Calculation of surface energy and mean nearest-neighbour distance for films with (010) faces

For 10 films with (010) faces, the surface energy and mean nearest-neighbour distance were calculated with GPAW at the PBE level. The results are given in the table.

| crystal | crystal structure | film | surface energy (J/m²) | mean nearest-neighbour distance (Å) |
|---|---|---|---|---|
| LiInSe2(010) | Pna2_1 | 4.3 Å | 0.3 | 2.50 |
| ZrTiPb2O6(010) | Amm2 | 4.0 Å | 0.9 | 1.98 |
| FeCoB2(010) | Amm2 | 5.7 Å | 3.2 | 1.92 |
| PtGe2(010) | Pnnm | 12.6 Å | 1.0 | 2.51 |
| TiTaSi4(010) | P2_1/m | 5.4 Å | 1.5 | 2.49 |
| KCdCl3(010) | Pnma | 6.1 Å | 0.1 | 2.62 |
| YTaO4(010) | P2/c | 16.6 Å | 0.6 | 1.98 |
| Al2AsP(010) | Cm | 6.0 Å | 0.8 | 2.38 |
| TiNbAl4(010) | Amm2 | 3.9 Å | 1.9 | 2.69 |
| NiPtSi2(010) | Pmn2_1 | 16.2 Å | 1.7 | 2.36 |

The surface energy ranges from 0.1 J/m² for KCdCl3(010) to 3.2 J/m² for FeCoB2(010). No clear relation between the mean nearest-neighbour distance and the surface energy is apparent in this table.